Table of band gap, electron affinity and ionisation energy, films with (110) faces

The table lists band gap, electron affinity and ionisation energy for 11 films with (110) faces. All values were calculated with r2SCAN+D3(BJ) in VASP. Before these calculations, the structures had been relaxed with r2SCAN.

```
crystal	crystal structure	film	band gap (eV)	electron affinity (eV)	ionisation energy (eV)
BaO2(110)	I4/mmm	16.0 Å	2.721	0.6	3.34
Na3Sb(110)	Fm-3m	10.7 Å	0.675	2.7	3.36
Mg2Si(110)	antifluorite	9.0 Å	0.754	3.2	3.98
NaH(110)	rock salt	10.2 Å	3.464	0.9	4.35
CsTlICl(110)	P4mm	13.7 Å	3.450	1.7	5.18
InAs(110)	zinc blende	4.3 Å	1.862	3.5	5.33
CuCl(110)	zinc blende	7.5 Å	1.982	3.4	5.41
CsKF2(110)	P4/mmm	11.4 Å	5.235	0.3	5.54
AlAs(110)	zinc blende	6.0 Å	0.634	5.0	5.60
AlN(110)	zinc blende	9.3 Å	3.156	2.7	5.84
Na3BrCl2(110)	I4/mmm	5.7 Å	5.655	1.3	7.00
```

AlAs(110) has the largest electron affinity in the table, 5.0 eV. The smallest electron affinity belongs to CsKF2(110), with 0.3 eV. Sorted by band gap, the crystals show a mostly falling electron affinity. A crystal with a larger band gap usually has a smaller electron affinity. CuCl(110) does not follow this. Its band gap is larger than that of Na3Sb(110), 1.982 eV against 0.675 eV. Yet its electron affinity is larger: 3.4 eV against 2.7 eV.